We calculated the density of states near the Fermi level, volume per atom and lattice parameter b of 6 crystals of space group Pmmm that contain aluminium with PBE in SIESTA. The results are collected in the table below.

| crystal | DOS within 0.2 eV of the Fermi level (states/eV per atom) | volume per atom (Å³) | b (Å) |
|---|---|---|---|
| Ta2AlAg | 0.628 | 17.29 | 4.27 |
| Ti2TaAl3 | 0.663 | 16.50 | 4.11 |
| Ta2AlCu | 0.533 | 15.98 | 4.02 |
| Al4NiCu2Ag | 0.236 | 13.90 | 5.84 |
| TiAlCoIr | 0.552 | 13.62 | 4.04 |
| Al4NiCu2Ir | 0.336 | 13.23 | 5.96 |

Of all crystals in the table, Ta2AlAg has the largest volume per atom and Al4NiCu2Ir the smallest. As a rule of thumb for this table, the higher the density of states near the Fermi level, the larger the volume per atom. Not every pair of crystals follows it. Compare Ti2TaAl3 and Ta2AlAg. Ti2TaAl3 has the higher density of states near the Fermi level, 0.663 states/eV per atom against 0.628 states/eV per atom. Its volume per atom, however, is smaller: 16.50 Å³ against 17.29 Å³.